For 15 iodine-doped crystals I computed the substitution energy and change in volume per atom with PET-OMat-S in UPET 0.3.1. The table gives the results.

```json
[
  {"crystal": "Pt3Te4", "crystal structure": "R-3m", "defect": "I-doped, cell of 28 atoms", "substitution energy (eV)": 0.53, "change in volume (%)": 0.73},
  {"crystal": "Cd4Hg2Se5S", "crystal structure": "P3m1", "defect": "I-doped, cell of 36 atoms", "substitution energy (eV)": 0.31, "change in volume (%)": 2.02},
  {"crystal": "Bi4SeS", "crystal structure": "P-3m1", "defect": "I-doped, cell of 36 atoms", "substitution energy (eV)": -0.34, "change in volume (%)": 3.03},
  {"crystal": "Mo3Se4", "crystal structure": "R-3", "defect": "I-doped, cell of 28 atoms", "substitution energy (eV)": 0.10, "change in volume (%)": 2.27},
  {"crystal": "MnCd3Te4", "crystal structure": "Pmm2", "defect": "I-doped, cell of 32 atoms", "substitution energy (eV)": 0.08, "change in volume (%)": 1.17},
  {"crystal": "Co9S8", "crystal structure": "Fm-3m", "defect": "I-doped, cell of 34 atoms", "substitution energy (eV)": 2.12, "change in volume (%)": 3.48},
  {"crystal": "Zn3SeS2", "crystal structure": "P3m1", "defect": "I-doped, cell of 48 atoms", "substitution energy (eV)": 1.12, "change in volume (%)": 1.34},
  {"crystal": "Mg2Cd3Se5", "crystal structure": "I-4m2", "defect": "I-doped, cell of 50 atoms", "substitution energy (eV)": 0.50, "change in volume (%)": 1.32},
  {"crystal": "Zn3HgTe2S2", "crystal structure": "P3m1", "defect": "I-doped, cell of 48 atoms", "substitution energy (eV)": 0.24, "change in volume (%)": 1.15},
  {"crystal": "Sn2SeS3", "crystal structure": "Imm2", "defect": "I-doped, cell of 24 atoms", "substitution energy (eV)": 0.17, "change in volume (%)": 2.71},
  {"crystal": "Na6BrClO2", "crystal structure": "Fm-3m", "defect": "I-doped, cell of 40 atoms", "substitution energy (eV)": 0.73, "change in volume (%)": 1.14},
  {"crystal": "NaCrS2", "crystal structure": "R-3m", "defect": "I-doped, cell of 28 atoms", "substitution energy (eV)": 1.36, "change in volume (%)": 3.63},
  {"crystal": "ScSe", "crystal structure": "I4/mmm", "defect": "I-doped, −1.6% biaxial strain in the (001) plane, cell of 32 atoms", "substitution energy (eV)": 2.57, "change in volume (%)": 0.96},
  {"crystal": "BeSe", "crystal structure": "zinc blende", "defect": "I-doped, cell of 54 atoms", "substitution energy (eV)": 1.87, "change in volume (%)": 1.16},
  {"crystal": "PdSe2", "crystal structure": "Pa-3", "defect": "I-doped, cell of 24 atoms", "substitution energy (eV)": 0.81, "change in volume (%)": 1.81}
]
```

In this table I see no clear relation between the substitution energy and the change in volume per atom. The change in volume per atom ranges from 0.73 % for I-doped Pt3Te4 to 3.63 % for I-doped NaCrS2. Defect energies here are for neutral defects, with atoms exchanged with the pure elements.